This table gives the effective electron mass, effective hole mass and band gap of 18 crystals of four elements, as obtained from PBEsol calculations carried out in VASP. The band gaps from PBEsol are, as a rule, smaller than measured band gaps.

| crystal | structure | electron mass (mₑ) | hole mass (mₑ) | band gap (eV) |
|---|---|---|---|---|
| NaZnHCl2 | Pmmm | 0.764 | 1.2 | 2.2 |
| HfSnPb2O6 | Amm2 | 0.320 | 0.6 | 2.3 |
| Al4In2AsP5 | P3m1 | 0.398 | 0.3 | 1.3 |
| KSc2AgS4 | P2/m | 0.684 | 0.4 | 1.2 |
| Al3GaInAs5 | Cm | 0.070 | 0.3 | 0.9 |
| NaLiB2H8 | Amm2 | 1.006 | 1.3 | 6.4 |
| Na2Mg2SbP | P4mm | 0.204 | 0.5 | 0.8 |
| ZnCd2HgTe4 | Pm | 0.035 | 0.1 | 0.3 |
| LaLu2AlO6 | R3 | 0.488 | 2.5 | 3.8 |
| MgAl4CoO8 | F-43m | 2.862 | 4.0 | 0.8 |
| La3Al3N2O6 | Cm | 0.460 | 3.7 | 2.4 |
| TaPb2BiO6 | Amm2 | 0.523 | 0.6 | 1.5 |
| AlGaInP3 | Pmm2 | 0.250 | 0.2 | 1.2 |
| LuMgNO | P4/mmm | 0.170 | 0.2 | 0.7 |
| Mg3SiGe2N6 | P31c | 0.187 | 0.9 | 0.5 |
| Cs2Pb2Br3Cl3 | P-4m2 | 0.221 | 0.2 | 1.6 |
| Mg4Te2SeS | R3m | 0.203 | 0.5 | 1.5 |
| MgAl2SnO6 | R32 | 0.308 | 0.6 | 1.6 |

Looking down the table, one sees that the effective electron mass mostly follows the effective hole mass: crystals with a larger effective hole mass usually have a larger effective electron mass. The trend does not hold for Mg3SiGe2N6 and Al4In2AsP5. Although Mg3SiGe2N6 has the larger effective hole mass of the two (0.9 mₑ against 0.3 mₑ), its effective electron mass is smaller than that of Al4In2AsP5 (0.187 mₑ against 0.398 mₑ). Here, too, the tendency does not hold for HfSnPb2O6 compared with KSc2AgS4. With 0.6 mₑ, HfSnPb2O6 has the larger effective hole mass of the two (against 0.4 mₑ for KSc2AgS4), but its effective electron mass, 0.320 mₑ, is smaller than that of KSc2AgS4, 0.684 mₑ.